**Table of effective hole masses for crystals that contain magnesium**

The 8 crystals that contain magnesium in the table are listed with their effective hole masses. These were obtained from calculations with r2SCAN in VASP 6.6.1. The mean atomic mass is not a calculated result. It follows from the formula.

| crystal | structure | mean atomic mass (u) | hole mass (mₑ) |
|---|---|---|---|
| Mg3ZnC4N8 | C2 | 18.65 | 2.05 |
| MgCl2 | rutile | 31.74 | 1.48 |
| MgAlInO4 | Imma | 32.87 | 1.42 |
| SrMg2AsP | P4mm | 48.43 | 0.64 |
| Mg3Zn3Se4S2 | P-4m2 | 54.09 | 0.53 |
| LuMgCuAs2 | P3m1 | 82.53 | 0.22 |
| MgCd2Te3 | Imm2 | 105.32 | 0.30 |
| MgZnCd3Te5 | R3m | 106.49 | 0.27 |

Crystals with a larger effective hole mass mostly have a lower mean atomic mass. MgCd2Te3 and LuMgCuAs2 run against this tendency. MgCd2Te3 has the larger effective hole mass, 0.30 mₑ against 0.22 mₑ, but its mean atomic mass, 105.32 u, is higher than the 82.53 u of LuMgCuAs2. In the table, Mg3ZnC4N8 has the largest effective hole mass, at 2.05 mₑ, and LuMgCuAs2 has the smallest effective hole mass, at 0.22 mₑ.